Listed here are 14 point defects in crystals that contain selenium with their defect formation energy and maximum gap near the Fermi level. I obtained every value from PBEsol calculations run in GPAW 26.7.0.

```
crystal,crystal structure,defect,defect formation energy (eV),max. gap near the Fermi level (eV)
Ge3Sn3TeSe5,P3m1,"Ge-on-Sn antisite (site 2 of 3), cell of 36 atoms",0.362,0.221
ZrHfSe4,–,"Hf-on-Zr antisite, sheet, cell of 36 atoms",0.057,0.345
VAlSe4,I-4,"Se vacancy, cell of 29 atoms",2.435,0.375
Bi2SeO2,I4/mmm,"Se vacancy, cell of 24 atoms",2.666,0.458
CdSe2,Pa-3,"Cd vacancy, cell of 23 atoms",1.001,0.550
CdPbSeS,R3m,"S-on-Pb antisite, cell of 28 atoms",1.997,0.557
Ga2SeS,–,"Ga-on-Se antisite, sheet, cell of 32 atoms",3.269,0.640
Sn2SeS3,Imm2,"S-on-Se antisite, cell of 24 atoms",-0.170,0.645
ZrSe2,Pca2_1,"Se vacancy (3-fold site), cell of 23 atoms",2.978,0.673
Cd2SeS,P-4m2,"S-on-Se antisite, cell of 32 atoms",-0.139,0.691
AlGaCu2Se4,I-4,"Se vacancy, cell of 31 atoms",2.809,0.725
ZnSe2,Pa-3,"Se vacancy, cell of 23 atoms",0.394,0.746
Zn5TeSeS3,Imm2,"Se-on-S antisite (site 2 of 3), cell of 30 atoms",0.307,1.123
Mg8SeS7,P3m1,"S vacancy (site 6 of 7), cell of 47 atoms",4.220,1.935
```

In this set, knowing the defect formation energy of a crystal tells little about its maximum gap near the Fermi level. I find the largest value of maximum gap near the Fermi level for the S vacancy in Mg8SeS7, 1.935 eV, and the smallest for the Ge-on-Sn antisite in Ge3Sn3TeSe5, 0.221 eV.

The energies below are for neutral defects, taking the pure elements as the source and sink of the exchanged atoms.